What you see in the table are the band gaps of 9 crystals of space group Imm2, calculated with r2SCAN using the unnamed code. The geometry of each crystal comes from an earlier relaxation with PBE+D3(BJ). The mean atomic mass is just the formula's atomic masses averaged, so it is not an output of the calculations.

| crystal | band gap (eV) | mean atomic mass (u) |
|---|---|---|
| W3MoS8 | 0.9 | 75.3 |
| AlBP2 | 0.0 | 24.9 |
| W3MoO8 | 0.8 | 64.6 |
| AlB3N4 | 3.5 | 14.4 |
| Al4B4P5N3 | 0.0 | 21.8 |
| AlP3N4 | 0.0 | 22.0 |
| AlBN2 | 2.9 | 16.5 |
| Ga3AlN4 | 1.9 | 36.5 |
| AlIn3N4 | 0.3 | 53.4 |

A quick split helps here: the 3 crystals that contain phosphorus come to 0.0 eV in mean band gap, the others to 1.7 eV. Sorting by band gap tells you little about the mean atomic mass. The two don't follow each other in any obvious way in this set.